### Elastic constant C12, shear modulus, elastic constant C13 and elastic constant C33 in crystals that contain germanium

This table covers 10 crystals that contain germanium. For each, it gives the elastic constant C12, shear modulus, elastic constant C13 and elastic constant C33. We calculated them with PET-OMat-S in UPET.

| crystal | structure | C12 (GPa) | shear modulus (GPa) | C13 (GPa) | C33 (GPa) |
|---|---|---|---|---|---|
| ZnAgAuGeTe4 | I-4 | 38 | 16 | 35.94 | 52.19 |
| LiAlGe | P4/nmm | 26 | 20 | 17.94 | 69.81 |
| Y2MoGeS8 | I-4m2 | 16 | 20 | 35.87 | 126.78 |
| GdCo2GeSn | I4mm | 62 | 49 | 75.97 | 147.10 |
| CoNi2Si3Ge3 | I-4m2 | 111 | 35 | 113.36 | 179.06 |
| Zr2SiGeS2 | P-4m2 | 68 | 85 | 68.50 | 218.43 |
| ZnGeO3 | R-3 | 140 | 49 | 81.43 | 241.52 |
| CoPtGe | half-Heusler | 153 | 45 | 124.43 | 253.81 |
| Fe3Co4Ni2Ge3 | P-3m1 | 129 | 27 | 100.84 | 281.63 |
| W3MoSi4Ge4 | I4mm | 52 | 138 | 90.75 | 390.95 |

- In this table, the shear modulus of W3MoSi4Ge4 is the highest, at 138 GPa. That of ZnAgAuGeTe4 is the lowest, at 16 GPa.
- Crystals with a higher elastic constant C33 mostly have a higher shear modulus as well.
- An exception is Fe3Co4Ni2Ge3. Its elastic constant C33 of 281.63 GPa is higher than the 147.10 GPa of GdCo2GeSn. Its shear modulus of 27 GPa is lower than the 49 GPa of GdCo2GeSn.
- CoPtGe and Zr2SiGeS2 also break the trend. CoPtGe has the higher elastic constant C33, 253.81 GPa compared with 218.43 GPa. But its shear modulus, 45 GPa, is lower than the 85 GPa of Zr2SiGeS2.
- We can split the table in two. The 3 crystals that contain silicon average 86 GPa in shear modulus. The others average 32 GPa.